Below are 7 lithium-doped crystals. Their distance to the site's neighbours, substitution energy and change in volume per atom were calculated with SevenNet-0. The program was SevenNet 0.13.0.

| crystal | crystal structure | defect | mean distance to neighbours (Å) | substitution energy (eV) | change in volume (%) |
|---|---|---|---|---|---|
| InCuSe2 | I-42d | Li-doped, cell of 40 atoms | 2.500 | -0.569 | -1.5 |
| IrO2 | P4_2/mnm | Li-doped, cell of 24 atoms | 2.050 | -1.593 | -1.3 |
| Mg2ZnO3 | C2/c | Li-doped, cell of 36 atoms | 2.185 | -0.828 | -0.9 |
| GdPd2P2 | I4/mmm | Li-doped, cell of 25 atoms | 2.508 | -0.324 | -0.6 |
| Mg4ZnO5 | R-3m | Li-doped, cell of 40 atoms | 2.182 | 1.997 | -0.4 |
| ErYCu2 | Heusler | Li-doped, cell of 32 atoms | 3.066 | 0.692 | 0.8 |
| MgCdC2O6 | R-3 | Li-doped, cell of 40 atoms | 2.190 | 2.809 | 1.2 |

The change in volume per atom and the substitution energy tend to rise together. There may be exceptions. An exception is Li-doped IrO2. Its change in volume per atom of -1.3 % is larger than the -1.5 % of Li-doped InCuSe2. Its substitution energy of -1.593 eV is lower than the -0.569 eV of Li-doped InCuSe2. The substitution energy ranges from -1.593 eV for Li-doped IrO2 to 2.809 eV for Li-doped MgCdC2O6. Take the 3 crystals that contain magnesium. Their substitution energies average 1.326 eV. The remaining crystals average -0.449 eV. The defect energies assume neutral defects. They also assume that atoms go to or come from the pure elements.